The following table gives calculated formation energy and net spin moment per atom for 7 crystals of space group C2/c that contain oxygen. The calculations used PBE and were carried out with VASP 6.6.1.

```
crystal,formation energy (eV/atom),net moment per atom (μB)
CaNiSi2O6,-2.4689,0.20
YMn2O4,-2.2068,1.29
Ba2MnO3,-2.1677,0.83
MgRuO3,-1.5626,0.40
CdCoO3,-0.9203,0.20
FeH2SeO5,-0.8635,0.44
NiH2SeO5,-0.7989,0.22
```

Within the table, the formation energy is highest for NiH2SeO5, at -0.7989 eV/atom, and lowest for CaNiSi2O6, at -2.4689 eV/atom. These data do not suggest a clear dependence of the formation energy on the net spin moment per atom.